### Table of Debye temperature and volume per atom for crystals of space group Pm

Calculated values, PET-OMat-S in UPET: Debye temperature and volume per atom for 13 crystals of space group Pm, one row per crystal.

\begin{tabular}{lrr}
\hline
crystal & elastic Debye temperature (K) & volume per atom (Å³) \\
\hline
CoNi3B4 & 654.80 & 7.96 \\
MgCdCu2O4 & 283.75 & 12.82 \\
Hf3NiSi4 & 302.51 & 16.26 \\
HfNiRu2Si4 & 379.19 & 14.55 \\
AlGaB2N4 & 888.61 & 8.58 \\
ZrNbW2Si4 & 426.84 & 15.43 \\
Cu3TeSe & 162.97 & 18.42 \\
Ni2Pd2SiGe3 & 322.94 & 14.84 \\
Cd4Te2SeS & 169.47 & 32.04 \\
Fe3NiSb3As5 & 343.42 & 17.56 \\
Cd3HgSe2S2 & 182.79 & 28.22 \\
CoAgPdSn & 209.11 & 16.38 \\
NiPdSiGe & 356.06 & 14.32 \\
\hline
\end{tabular}

The volume per atom of Cd4Te2SeS, 32.04 Å³, is the largest volume per atom here, while that of CoNi3B4, 7.96 Å³, is the smallest volume per atom. Crystals with a higher Debye temperature mostly have a smaller volume per atom, though not in every case. ZrNbW2Si4 and MgCdCu2O4 do not fit the trend: Debye temperature 426.84 K against 283.75 K, yet volume per atom 15.43 Å³ against 12.82 Å³, so the volume per atom of ZrNbW2Si4 is larger. Averaged over the 3 crystals that contain selenium, the volume per atom is 26.23 Å³. For the rest it is 13.87 Å³.